We used GPAW 26.7.0 with rSCAN to calculate the densities of states near the Fermi level of 7 crystals of two elements, and the table summarizes what came out. The crystal structures had been relaxed beforehand with r2SCAN. The column of mean atomic masses is derived from the formulas, not from the calculations.

\begin{tabular}{lrrr}
\hline
crystal & structure & mean atomic mass (u) & DOS within 0.2 eV of the Fermi level (states/eV per atom) \\
\hline
NbW & Fd-3m & 138 & 0.646 \\
LiIn & R-3m & 61 & 0.450 \\
Hf3Ge2 & P4/mbm & 136 & 0.611 \\
YIn3 & Cu3Au type & 108 & 0.456 \\
InCu & R-3m & 89 & 0.348 \\
Ge5C & P3m1 & 63 & 0.072 \\
TiGe2 & Fddd & 64 & 0.340 \\
\hline
\end{tabular}

As a rule, though not in every case, the crystals with a higher mean atomic mass are also those with a higher density of states near the Fermi level. TiGe2 and LiIn run against this tendency. Although the mean atomic mass of TiGe2 is higher, 64 u as against 61 u, its density of states near the Fermi level (0.340 states/eV per atom) is lower than that of LiIn (0.450 states/eV per atom). Of all the crystals listed, NbW has the highest density of states near the Fermi level (0.646 states/eV per atom) and Ge5C the lowest (0.072 states/eV per atom).